Computed longitudinal speed of sound, Poisson's ratio, maximum zone-centre phonon frequency without LO shift and shear modulus for crystals that contain zirconium

This table covers 14 crystals that contain zirconium. For each crystal it gives the longitudinal speed of sound, Poisson's ratio, maximum zone-centre phonon frequency without LO shift and shear modulus. The values come from calculations with PET-OMat-S in UPET. Keep in mind that some of these crystals exist only on paper. The calculations do not show which of them can be made.

| crystal | structure | longitudinal speed of sound (km/s) | Poisson's ratio | max. phonon at Γ, no LO shift (cm⁻¹) | shear modulus (GPa) |
|---|---|---|---|---|---|
| ZrCoH2 | Cmmm | 5.8 | 0.3072 | 1379.7 | 67.78 |
| ZrNiH2 | Cmmm | 5.5 | 0.3387 | 1208.9 | 51.58 |
| Zr8Al4CN3 | P-3m1 | 6.5 | 0.2297 | 580.0 | 82.40 |
| ZrCrN2 | P-3m1 | 7.6 | 0.2640 | 566.4 | 121.24 |
| Zr3CN2 | Immm | 7.9 | 0.2363 | 564.6 | 149.04 |
| Zr2Ti2VN5 | R3m | 8.3 | 0.2646 | 561.4 | 138.86 |
| Sc2ZrN3 | P-3m1 | 8.9 | 0.2013 | 557.3 | 155.15 |
| ZrHfTaN3 | P2_1/m | 5.9 | 0.3168 | 537.4 | 111.49 |
| Zr2HfTiN4 | P4/mmm | 7.1 | 0.2693 | 513.4 | 133.55 |
| Zr5Hf2N7 | C2/m | 6.8 | 0.2694 | 503.5 | 130.73 |
| ZrHfCo4Si4 | C2/m | 6.4 | 0.2675 | 498.1 | 99.03 |
| ZrTa3Si4 | Pmmm | 5.1 | 0.3095 | 410.3 | 67.52 |
| ZrTiSi3Ge | C2 | 6.8 | 0.2100 | 377.3 | 87.19 |
| ZrPdTe4 | P-3m1 | 2.7 | 0.2985 | 217.5 | 14.03 |

Sc2ZrN3 has the highest shear modulus, with 155.15 GPa. ZrPdTe4 has the lowest, with 14.03 GPa. As a rule, a higher longitudinal speed of sound goes with a higher shear modulus in this table. Compare Zr8Al4CN3 with ZrHfTaN3. Zr8Al4CN3 has a longitudinal speed of sound of 6.5 km/s, ZrHfTaN3 one of 5.9 km/s. Still, Zr8Al4CN3 has a lower shear modulus, with 82.40 GPa against 111.49 GPa. Averaged over the 8 crystals that contain nitrogen, the shear modulus is 127.81 GPa. Averaged over the others, it is 64.52 GPa.